For 13 crystals that contain strontium, the table gives minimum direct gaps. The values come from PBE0@PBE calculations run in GPAW 26.7.0. The structures used here had earlier been relaxed with PBEsol. The mean atomic mass is not a calculated result. It follows from the formula.

```
crystal	structure	mean atomic mass (u)	minimum direct gap (eV)
SrLi4Se2Cl2	P4/mmm	38.2	4.9
Sr2ZnMoO6	Fm-3m	43.3	4.9
Sr2ZrSnO6	Pmm2	48.1	5.5
Sr2CdWO6	Fm-3m	56.7	5.6
SrZr2PbO6	I-42m	57.3	5.6
Ba3SrNb2O9	P-3m1	55.3	5.7
BaSrZr2O6	Fm-3m	50.3	5.9
BaSrZrHfO6	P4/nmm	59.1	6.0
BaSrAs4O12	P2/m	39.8	6.1
SrZrO3	Cmcm	45.4	6.2
Ba2SrSO6	Fm-3m	49.0	6.4
BaSrLi2Cl6	P4/mmm	45.2	6.5
SrCaF4	P4/mmm	33.9	10.0
```

A mean minimum direct gap of 5.8 eV holds for the 10 crystals that contain oxygen, against 7.1 eV for the rest. Across these crystals, knowing the mean atomic mass says little about the minimum direct gap.